## Films that contain selenium: electron affinity and minimum direct gap

Using PBE in GPAW with local orbitals, we obtain the electron affinity and minimum direct gap of 8 films that contain selenium. The table below lists the results. A relaxation with PBEsol provides the crystal structures used here.

\begin{tabular}{lrrrr}
\hline
crystal & crystal structure & film & electron affinity (eV) & minimum direct gap (eV) \\
\hline
PbSe(001) & rock salt & 12.2 Å & 3.3 & 0.951 \\
SnPbSe2(11-20) & R-3m & 8.5 Å & 3.5 & 0.840 \\
Cd2TeSe(11-20) & P3m1 & 6.7 Å & 3.8 & 1.805 \\
NaBiSe2(11-20) & R3m & 9.8 Å & 3.8 & 1.405 \\
ZnCdSe2(11-20) & P3m1 & 6.2 Å & 3.8 & 2.022 \\
GaCuSe2(110) & I-42d & 13.8 Å & 3.9 & 0.881 \\
InCuSe2(110) & I-42d & 6.1 Å & 4.2 & 1.011 \\
ZrHfSe4(100) & I-4m2 & 10.5 Å & 5.3 & 0.743 \\
\hline
\end{tabular}

Across the table, the electron affinity gives no clear indication of the minimum direct gap. The electron affinity ranges from 3.3 eV for PbSe(001) to 5.3 eV for ZrHfSe4(100).